Calculated band gap and effective hole mass for crystals that contain magnesium

Listed are 8 crystals that contain magnesium with their band gap and effective hole mass, as calculated with LDA in Quantum ESPRESSO. Structural relaxation preceded these calculations and was done with r2SCAN. Unlike the other columns, the mean atomic mass comes from the formula alone.

```
crystal             band gap (eV)  mean atomic mass (u)  hole mass (mₑ)
MgScGaO4 (R3m)                3.2                    29           1.461
MgZn3O4 (Pmc2_1)              1.3                    36           0.756
MgCdO2 (Pmmn)                 1.0                    42           1.294
Mg2Zn2SeS3 (Pmm2)             2.0                    44           0.745
MgWN2 (P6_3/mmc)              1.0                    59           0.368
MgSc2Se4 (spinel)             0.9                    61           0.398
MgSc4ZnSe8 (F-43m)            0.4                    64           0.325
Mg3Cd3Te5Se (P3m1)            0.5                    94           0.250
```

The largest effective hole mass is found for MgScGaO4 and the smallest effective hole mass for Mg3Cd3Te5Se, at 1.461 mₑ and 0.250 mₑ. A higher mean atomic mass generally goes with a smaller effective hole mass in this set.

An exception: the mean atomic mass of MgCdO2 is higher than that of MgZn3O4 (42 u against 36 u), whereas its effective hole mass is larger (1.294 mₑ against 0.756 mₑ). Averaged over the 3 crystals that contain oxygen, the effective hole mass is 1.170 mₑ. For the rest it is 0.417 mₑ.